Distance to the site's neighbours, substitution energy and change in volume per atom computed for point defects in crystals that contain tellurium

UPET was used to calculate the distance to the site's neighbours, substitution energy and change in volume per atom of 6 point defects in crystals that contain tellurium with PET-OMat-S+D3(BJ), and the results were entered in the table.

\begin{tabular}{lrrrrr}
\hline
crystal & crystal structure & defect & mean distance to neighbours (Å) & substitution energy (eV) & change in volume (\%) \\
\hline
SbTe & P-3m1 & S-doped, cell of 48 atoms & 3.0265 & -0.17 & -0.750 \\
Sb4Te3Se3 & P-1 & Ge-doped, cell of 30 atoms & 2.9251 & -0.06 & -1.519 \\
Ga2In2TeSe3 & P3m1 & Sb-doped, cell of 32 atoms & 2.8264 & 1.08 & -0.867 \\
GaInTeSe & P3m1 & Ge-doped, cell of 32 atoms & 2.6971 & 0.86 & 0.022 \\
WMo3TeS7 & P3m1 & Sc-doped, cell of 36 atoms & 2.6635 & -0.60 & 0.557 \\
W4TeS7 & P3m1 & Mo-doped, cell of 36 atoms & 2.4121 & -0.17 & -0.032 \\
\hline
\end{tabular}

Crystals with a larger change in volume per atom tended to have a smaller distance to the site's neighbours. Not every crystal followed this tendency. S-doped SbTe, with a change in volume per atom of -0.750 %, had a larger change in volume per atom than Ge-doped Sb4Te3Se3 (-1.519 %), yet its distance to the site's neighbours of 3.0265 Å was larger than the 2.9251 Å of Ge-doped Sb4Te3Se3. S-doped SbTe showed the largest distance to the site's neighbours in the table (3.0265 Å), while the smallest distance to the site's neighbours, 2.4121 Å, was found for Mo-doped W4TeS7. Each defect was neutral, and its energy was referred to atoms exchanged with the pure elements.